The gap between filled and empty levels and change in volume per atom of point defects in crystals that contain oxygen

In the table, 6 point defects in crystals that contain oxygen appear with their gap between filled and empty levels and change in volume per atom. Each value was calculated with SG4 in VASP.

```
crystal   crystal structure                      defect  gap between filled and empty levels (eV)  change in volume (%)
SrO               rock salt  Se-doped, cell of 32 atoms                                      2.89                 4.897
Al4Bi2O9               Pbam  Se-doped, cell of 30 atoms                                      1.89                 5.266
Ta2O5                  Pmmn                      25% Sn                                      0.00                 2.386
PbTiO3                 P4mm  Si-doped, cell of 40 atoms                                      0.38                 1.906
ZnO             zinc blende                       25% H                                      0.00                -1.916
MgAl2O4                Cmcm                      2.5% S                                      4.41                 2.657
```

Of all entries, Se-doped Al4Bi2O9 had the largest change in volume per atom (5.266 %) and ZnO with 25% H the smallest change in volume per atom (-1.916 %). The table showed a tendency for the change in volume per atom to be larger in crystals whose gap between filled and empty levels was larger. This did not hold for MgAl2O4 with 2.5% S and Se-doped Al4Bi2O9. Although the gap between filled and empty levels was larger for MgAl2O4 with 2.5% S (4.41 eV) than for Se-doped Al4Bi2O9 (1.89 eV), the change in volume per atom of MgAl2O4 with 2.5% S (2.657 %) was smaller than that of Se-doped Al4Bi2O9 (5.266 %).